### Table of maximum atomic spin moment and formation energy for crystals of three elements

Each row of the table corresponds to one of 12 crystals of three elements and gives its maximum atomic spin moment and formation energy. The values were calculated with PBEsol using VASP.

```
crystal,structure,max. spin moment of an atom (μB),formation energy (eV/atom)
NbVO4,Pbcn,1.57,-2.619
NbV3O8,Cmmm,1.32,-2.552
NbCrO4,Pmn2_1,2.68,-2.313
Mn3SeO6,R3,4.33,-1.295
TmNiAs,half-Heusler,1.53,-0.777
CrMo3N4,P-3m1,1.13,-0.646
MnCoPt6,P4mm,3.65,-0.177
Mn3AlNi4,Im-3m,3.40,-0.144
Mn2Cd3Te5,R-3m,4.02,-0.133
MnFeNi6,Cmmm,3.22,-0.089
MnFe3Ni12,P4/mmm,3.23,-0.085
Co3Ag3Sn2,Pmm2,1.39,0.214
```

The maximum atomic spin moments do not follow the formation energies in any clear way across this set. Among the crystals listed, the largest maximum atomic spin moment belongs to Mn3SeO6 (4.33 μB) and the smallest maximum atomic spin moment to CrMo3N4 (1.13 μB). Taken together, the 6 crystals in the table that contain manganese reach a mean maximum atomic spin moment of 3.64 μB, while the others average 1.60 μB.